Table of bulk modulus, elastic constant C44 and Debye temperature for crystals of three elements

The table lists the bulk modulus, elastic constant C44 and Debye temperature of 13 crystals of three elements, all calculated with PET-MAD-S 1.6 in UPET 0.3.1.

<table>
<tr><th>crystal</th><th>structure</th><th>bulk modulus (GPa)</th><th>C44 (GPa)</th><th>elastic Debye temperature (K)</th></tr>
<tr><td>Y2Sc5N7</td><td>R-3m</td><td>174.58</td><td>149.34</td><td>783.07</td></tr>
<tr><td>YB2C2</td><td>P4/mbm</td><td>177.81</td><td>73.65</td><td>745.57</td></tr>
<tr><td>Sc2InN3</td><td>P4/mmm</td><td>191.70</td><td>142.59</td><td>696.51</td></tr>
<tr><td>Al2AsP</td><td>P-4m2</td><td>72.53</td><td>57.23</td><td>447.69</td></tr>
<tr><td>Ga2InP3</td><td>I-4m2</td><td>73.77</td><td>55.49</td><td>369.53</td></tr>
<tr><td>AlGa2As3</td><td>I-4m2</td><td>65.35</td><td>51.83</td><td>338.66</td></tr>
<tr><td>Sc2ZnPd</td><td>Heusler</td><td>89.44</td><td>48.61</td><td>323.07</td></tr>
<tr><td>K2ClF</td><td>P4/mmm</td><td>23.67</td><td>8.95</td><td>282.54</td></tr>
<tr><td>Li2MgPb</td><td>P6_3/mmc</td><td>28.89</td><td>13.34</td><td>250.57</td></tr>
<tr><td>Li4AgBr5</td><td>R-3m</td><td>30.85</td><td>17.28</td><td>244.18</td></tr>
<tr><td>MgZnTe2</td><td>R3m</td><td>39.84</td><td>14.27</td><td>205.64</td></tr>
<tr><td>SiSnPb</td><td>P3m1</td><td>43.75</td><td>19.30</td><td>179.46</td></tr>
<tr><td>InAgS2</td><td>I-42d</td><td>54.47</td><td>13.48</td><td>170.75</td></tr>
</table>

Crystals with a higher elastic constant C44 mostly have a higher bulk modulus as well. Compare Al2AsP with Sc2ZnPd: a higher elastic constant C44 for Al2AsP (57.23 GPa against 48.61 GPa) comes with a lower bulk modulus (72.53 GPa against 89.44 GPa). Of all entries, Sc2InN3 shows the highest bulk modulus and K2ClF the lowest bulk modulus. The 3 crystals that contain scandium have a mean bulk modulus of 151.91 GPa, the others one of 61.09 GPa.